Elastic constant C33 and volume per atom for crystals that contain carbon

This table collects calculated elastic constant C33 and volume per atom for 7 crystals that contain carbon, obtained with GFN1-xTB as implemented in tblite 0.8.0.

| crystal | structure | C33 (GPa) | volume per atom (Å³) |
|---|---|---|---|
| LiHgC12 | P6/mmm | 27.08 | 12.41 |
| LiCdC12 | P6/mmm | 31.77 | 11.86 |
| TaSi4C5 | R3m | 381.77 | 11.80 |
| LiZnC12 | P6/mmm | 31.64 | 11.39 |
| NiC6 | P6/mmm | 120.98 | 8.63 |
| Ti3V2CN4 | R-3m | 360.46 | 8.46 |
| Si5CN8 | R-3m | 566.71 | 8.46 |

Crystals with a larger volume per atom mostly have a lower elastic constant C33. For TaSi4C5 and NiC6, the tendency is reversed. Although TaSi4C5 has the larger volume per atom (11.80 Å³ against 8.63 Å³), its elastic constant C33 of 381.77 GPa is higher than that of NiC6, 120.98 GPa. For LiCdC12 and TaSi4C5, the volume per atom is nearly identical (11.86 Å³, 11.80 Å³), while the elastic constant C33 is 31.77 GPa and 381.77 GPa respectively.